Table contents: formation energy, mean nearest-neighbour distance and density of 9 crystals that contain phosphorus, from PET-OMat-S+D3(BJ) calculations performed with UPET 0.3.1.

| crystal | structure | formation energy (eV/atom) | mean nearest-neighbour distance (Å) | density (g/cm³) |
|---|---|---|---|---|
| Al3AsP2 | Pmn2_1 | -0.5186 | 2.37 | 2.9 |
| AlB2AsP2 | Imm2 | -0.1750 | 2.07 | 3.5 |
| Al3Ga3AsP5 | P3m1 | -0.4534 | 2.37 | 3.5 |
| AlGa2SbP2 | Cm | -0.3031 | 2.40 | 4.3 |
| Al3Sb3As5P | P3m1 | -0.0115 | 2.52 | 4.4 |
| In4AsP3 | R3m | -0.1763 | 2.56 | 5.0 |
| Ga4In4Sb4As3P | P3m1 | -0.1322 | 2.53 | 5.4 |
| In4Sb3P | P-43m | -0.0415 | 2.69 | 5.5 |
| TaP2 | C2/m | -0.7055 | 2.43 | 8.7 |

The density ranges from 2.9 g/cm³ for Al3AsP2 to 8.7 g/cm³ for TaP2. A higher density is mostly accompanied by a larger mean nearest-neighbour distance. TaP2 deviates from this trend: its density (8.7 g/cm³) exceeds that of In4AsP3 (5.0 g/cm³), yet its mean nearest-neighbour distance (2.43 Å) is smaller than that of In4AsP3 (2.56 Å).